Computed density and formation energy for crystals that contain oxygen

The density and formation energy reported here for 12 crystals that contain oxygen are calculated values. They were obtained with VASP, using PBEsol.

<table>
<tr><th>crystal</th><th>structure</th><th>density (g/cm³)</th><th>formation energy (eV/atom)</th></tr>
<tr><td>Ni3Pb2O2</td><td>R-3m</td><td>9.427</td><td>-0.4399</td></tr>
<tr><td>CoAsO3</td><td>R3c</td><td>5.836</td><td>-1.0273</td></tr>
<tr><td>In8SiGeO16</td><td>P-1</td><td>6.212</td><td>-1.6763</td></tr>
<tr><td>ReW3O12</td><td>P4/mmm</td><td>7.045</td><td>-2.0549</td></tr>
<tr><td>MgAlGa3CdO8</td><td>R3m</td><td>5.516</td><td>-2.1836</td></tr>
<tr><td>Na3W4O12</td><td>Im-3m</td><td>7.177</td><td>-2.2349</td></tr>
<tr><td>Ba4SrCdO6</td><td>Pmmm</td><td>6.284</td><td>-2.3718</td></tr>
<tr><td>Mg5ZnO6</td><td>P4/mmm</td><td>4.162</td><td>-2.5863</td></tr>
<tr><td>YTi2AgO6</td><td>Pmn2_1</td><td>5.829</td><td>-2.8130</td></tr>
<tr><td>Ba2ScNbO6</td><td>Amm2</td><td>6.024</td><td>-3.1860</td></tr>
<tr><td>ZrHf2SiO8</td><td>I-4m2</td><td>7.016</td><td>-3.2696</td></tr>
<tr><td>LaLuY2O6</td><td>Pm</td><td>7.092</td><td>-3.6251</td></tr>
</table>

The formation energy ranges from -3.6251 eV/atom for LaLuY2O6 to -0.4399 eV/atom for Ni3Pb2O2. For the crystals in the table, the formation energy gives no clear indication of the density.